A look at films with (110) faces through their density of states near the Fermi level, net spin moment per atom and work function

The table below lists the density of states near the Fermi level, net spin moment per atom and work function of 8 films with (110) faces, all calculated with PBEsol in VASP.

```
crystal,crystal structure,film,DOS within 0.2 eV of the Fermi level (states/eV per atom),net moment per atom (μB),work function (eV)
In2Fe3Rh5(110),–,"10 Å, In at the surface",0.727,1.294,4.42
CoAg(110),P4/nmm,7.7 Å,0.633,0.852,4.53
Fe2CoNiB2(110),Fmm2,3.6 Å,0.857,0.947,4.55
Fe2Ni(110),I4/mmm,6.9 Å,1.090,1.998,4.57
MnGa(110),P4/mmm,9.4 Å,0.711,1.333,4.61
MnBe2Co(110),Heusler,3.7 Å,0.626,1.008,4.68
BeCo(110),CsCl type,3.6 Å,1.262,0.502,4.92
Fe(110),–,"14 Å, Fe at the surface",1.052,2.261,4.92
```

The net spin moment per atom does not appear to follow the work function in any clear way for this set of crystals. Of the crystals in the table, 4 contain cobalt. Their mean net spin moment per atom is 0.827 μB, against 1.722 μB for the others. Of all the crystals in the table, Fe(110) has the largest net spin moment per atom, at 2.261 μB, and BeCo(110) has the smallest, at 0.502 μB.